Comparison of Young's modulus, volume per atom and Poisson's ratio across crystals that contain magnesium

This page collects the Young's modulus, volume per atom and Poisson's ratio of 17 crystals that contain magnesium, as calculated with CHGNet 0.3.0 in the chgnet package.

| crystal | Young's modulus (GPa) | volume per atom (Å³) | Poisson's ratio |
|---|---|---|---|
| MgHgSe2 (P-4m2) | 16.89 | 28.973 | 0.432 |
| MgBe2As2 (P-3m1) | 36.11 | 16.206 | 0.430 |
| LuMg (CsCl type) | 23.50 | 25.966 | 0.428 |
| MgCd2HgO4 (R3m) | 45.54 | 16.279 | 0.416 |
| YMg (CsCl type) | 25.18 | 27.499 | 0.411 |
| MgPd3 (Cu3Au type) | 66.84 | 15.694 | 0.411 |
| Mg3Cd (Cu3Au type) | 20.39 | 22.038 | 0.404 |
| Mg3CdO4 (Pm) | 73.98 | 13.457 | 0.377 |
| LuMg3 (Cu3Au type) | 38.99 | 24.610 | 0.359 |
| SrMgMoPbO6 (I-4) | 95.71 | 12.976 | 0.353 |
| MgZnW2O8 (P2) | 101.37 | 11.525 | 0.348 |
| NaLiMg2V2O8 (Amm2) | 66.71 | 11.933 | 0.346 |
| MgCr2O4 (spinel) | 120.99 | 10.922 | 0.338 |
| MgMnSO (Cm) | 88.02 | 14.321 | 0.333 |
| NaMgVO4 (Cmcm) | 88.59 | 12.448 | 0.322 |
| MgTiO3 (Imma) | 226.91 | 10.429 | 0.294 |
| MgBe2P2 (P-3m1) | 38.94 | 14.403 | 0.100 |

Crystals with a larger volume per atom mostly show a lower Young's modulus, with some exceptions. This does not hold for MgMnSO and NaLiMg2V2O8. The volume per atom of MgMnSO is larger (14.321 Å³ against 11.933 Å³), but its Young's modulus of 88.02 GPa is higher than the 66.71 GPa of NaLiMg2V2O8. Calculations of this kind do not show whether all of these crystals can be made, and some of them exist only on paper.